Crystals of space group P-6m2: densities of states near the Fermi level

Calculations with LDA, performed in FLEUR MaX-R8.1, provide the densities of states near the Fermi level of the 10 crystals of space group P-6m2 tabulated below. The crystal structures had been relaxed with PBE+D3(BJ) beforehand. The mean atomic mass is obtained from the formula of each compound and is therefore not an outcome of the calculations.

```json
[
  {"crystal": "TaWS4", "mean atomic mass (u)": 82, "DOS within 0.2 eV of the Fermi level (states/eV per atom)": 0.390},
  {"crystal": "NbWS4", "mean atomic mass (u)": 67, "DOS within 0.2 eV of the Fermi level (states/eV per atom)": 0.424},
  {"crystal": "NbPCl", "mean atomic mass (u)": 53, "DOS within 0.2 eV of the Fermi level (states/eV per atom)": 0.486},
  {"crystal": "VWS4", "mean atomic mass (u)": 61, "DOS within 0.2 eV of the Fermi level (states/eV per atom)": 0.506},
  {"crystal": "TaAsBr", "mean atomic mass (u)": 112, "DOS within 0.2 eV of the Fermi level (states/eV per atom)": 0.540},
  {"crystal": "ScNbSb2Cl2", "mean atomic mass (u)": 75, "DOS within 0.2 eV of the Fermi level (states/eV per atom)": 0.769},
  {"crystal": "TaSeS", "mean atomic mass (u)": 97, "DOS within 0.2 eV of the Fermi level (states/eV per atom)": 0.804},
  {"crystal": "TiReTe2S2", "mean atomic mass (u)": 92, "DOS within 0.2 eV of the Fermi level (states/eV per atom)": 0.846},
  {"crystal": "NbInS4", "mean atomic mass (u)": 56, "DOS within 0.2 eV of the Fermi level (states/eV per atom)": 0.958},
  {"crystal": "NbGaS4", "mean atomic mass (u)": 48, "DOS within 0.2 eV of the Fermi level (states/eV per atom)": 0.999}
]
```

For the crystals considered here, the mean atomic mass and the density of states near the Fermi level vary largely independently of each other.